Results for crystals that contain tellurium: shortest interatomic distance, density and volume per atom

This table lists the shortest interatomic distance, density and volume per atom of 10 crystals that contain tellurium, calculated with r2SCAN+rVV10 in the unnamed code. The mean atomic mass is taken from the formula rather than from the calculations.

```
crystal	mean atomic mass (u)	shortest distance (Å)	density (g/cm³)	volume per atom (Å³)
Bi2Te3 (tetradymite)	160	3.06	7.60	35.0
Bi2Te2Se (R-3m)	150	3.04	7.57	33.0
Sb2Te3 (tetradymite)	125	3.00	6.34	32.8
Ge2Sb2Te5 (P-3m1)	114	2.81	6.27	30.2
TiTe2 (CdI2 type)	101	2.77	6.15	27.3
MoTe2 (2H-MoS2 type)	117	2.72	7.57	25.7
MoTe2 (P2_1/m)	117	2.70	7.46	26.1
NbTe2 (C2/m)	116	2.67	7.23	26.6
NiTe2 (CdI2 type)	105	2.58	7.68	22.6
Cu2Te (P6/mmm)	85	2.44	6.45	21.9
```

The volume per atom and the shortest interatomic distance mostly move together, so a larger volume per atom usually means a larger shortest interatomic distance. Not every pair fits. The volume per atom of NbTe2 is larger than that of MoTe2 (2H-MoS2 type) (26.6 Å³ against 25.7 Å³), and still the shortest interatomic distance of NbTe2 is smaller (2.67 Å against 2.72 Å). Bi2Te3 comes out on top for shortest interatomic distance with 3.06 Å, while Cu2Te sits at the bottom with 2.44 Å.